Density of states near the Fermi level, change in volume per atom and distance to the site's neighbours of point defects in crystals that contain silicon

All 6 point defects in crystals that contain silicon in the table were run with PBE in ABINIT 10.8.3, and the columns give density of states near the Fermi level, change in volume per atom and distance to the site's neighbours.

<table>
<tr><th>crystal</th><th>crystal structure</th><th>defect</th><th>DOS within 0.4 eV of the Fermi level (states/eV per atom)</th><th>change in volume (%)</th><th>mean distance to neighbours (Å)</th></tr>
<tr><td>Si5GePb2</td><td>Cmm2</td><td>25% Al</td><td>0.20</td><td>-3.7</td><td>2.49</td></tr>
<tr><td>NbNiSi</td><td>half-Heusler</td><td>25% Co</td><td>0.70</td><td>-0.6</td><td>2.44</td></tr>
<tr><td>MoSiGe</td><td>Cmcm</td><td>25% W</td><td>0.19</td><td>0.1</td><td>2.68</td></tr>
<tr><td>Si9GeC2</td><td>P3m1</td><td>11.1% As</td><td>0.22</td><td>0.2</td><td>2.41</td></tr>
<tr><td>MoSi2</td><td>I4/mmm</td><td>Sb-doped, cell of 27 atoms</td><td>0.16</td><td>2.8</td><td>2.72</td></tr>
<tr><td>CoNi2Si6</td><td>Immm</td><td>16.7% Ge</td><td>0.23</td><td>3.2</td><td>2.40</td></tr>
</table>

Of all entries, Sb-doped MoSi2 shows the largest distance to the site's neighbours, 2.72 Å, and CoNi2Si6 with 16.7% Ge the smallest, 2.40 Å. Crystals with a higher density of states near the Fermi level mostly have a smaller distance to the site's neighbours, though not in every case. NbNiSi with 25% Co goes against this: its density of states near the Fermi level is higher than that of Si9GeC2 with 11.1% As (0.70 states/eV per atom against 0.22 states/eV per atom), yet its distance to the site's neighbours is larger, 2.44 Å against 2.41 Å.